## Calculated net spin moments per atom for crystals that contain platinum

For 10 crystals that contain platinum, the net spin moments per atom were calculated with LDA, using FLEUR MaX-R8.1, and are collected in the following table. Before these calculations, the structures were relaxed with r2SCAN. The mean atomic mass is not a result of the calculations but follows directly from the formula. Whether all of these crystals can actually be made is not shown by such calculations, and some exist only on paper.

```
crystal         structure  mean atomic mass (u)  net moment per atom (μB)
Al6Co3PtRu2        P4/mmm                  61.3                       0.0
Fe12CoNiPt2        I4/mmm                  73.6                       2.2
VPtSi        half-Heusler                  91.4                       0.3
FeCoNiPt             P4mm                  92.1                       1.4
MnCoPtGe            F-43m                  95.4                       1.3
NbCo2Pt           Heusler                 101.5                       0.2
FeNiPt2              P3m1                 126.2                       1.0
CoNiPt2              P3m1                 126.9                       0.8
NiPt2Rh              P3m1                 137.9                       0.4
Fe2NiPt5           I4/mmm                 143.2                       1.1
```

- The net spin moment per atom is largest for Fe12CoNiPt2 (2.2 μB) and smallest for Al6Co3PtRu2 (0.0 μB).
- In this table, the mean atomic mass does not follow the net spin moment per atom in any clear way.
- Averaged over the 4 crystals that contain iron, the net spin moment per atom comes to 1.4 μB. The other crystals give a mean of 0.5 μB.